In the following table, 9 crystals of space group Fm-3m are compared by their volume per atom, minimum optical phonon frequency and maximum zone-centre phonon frequency without LO shift, as calculated with MACE-MPA-0 in MACE 0.3.16.

| crystal | volume per atom (Å³) | min. optical phonon at Γ (cm⁻¹) | max. phonon at Γ, no LO shift (cm⁻¹) |
|---|---|---|---|
| Ti3Mo | 16.23 | 131 | 235.83 |
| Li6MnCl8 | 18.89 | 97 | 388.38 |
| Na3As | 22.59 | 94 | 180.15 |
| Cs2CdFeGe6N6 | 32.17 | -131 | 960.34 |
| Ca2ZrTiO6 | 13.03 | -224 | 859.67 |
| Ca2ZrHfO6 | 14.11 | -232 | 862.61 |
| TiGe2SnO6 | 12.46 | -254 | 845.34 |
| MgGe2TeO6 | 12.15 | -263 | 805.54 |
| Lu2ZrCoO6 | 12.00 | -343 | 846.96 |

Of the crystals listed, Cs2CdFeGe6N6 has the largest volume per atom, at 32.17 Å³, and Lu2ZrCoO6 has the smallest, at 12.00 Å³. Across the table, the minimum optical phonon frequency is usually higher where the volume per atom is larger.

Compared with Ti3Mo, Cs2CdFeGe6N6 has a larger volume per atom (32.17 Å³ versus 16.23 Å³) but a lower minimum optical phonon frequency (-131 cm⁻¹ versus 131 cm⁻¹), contrary to the general pattern. The 5 crystals that contain oxygen have a mean volume per atom of 12.75 Å³, compared with 22.47 Å³ for the rest. By convention, imaginary phonon frequencies are listed in the table as negative numbers. A structure with such a frequency is not stable in this form.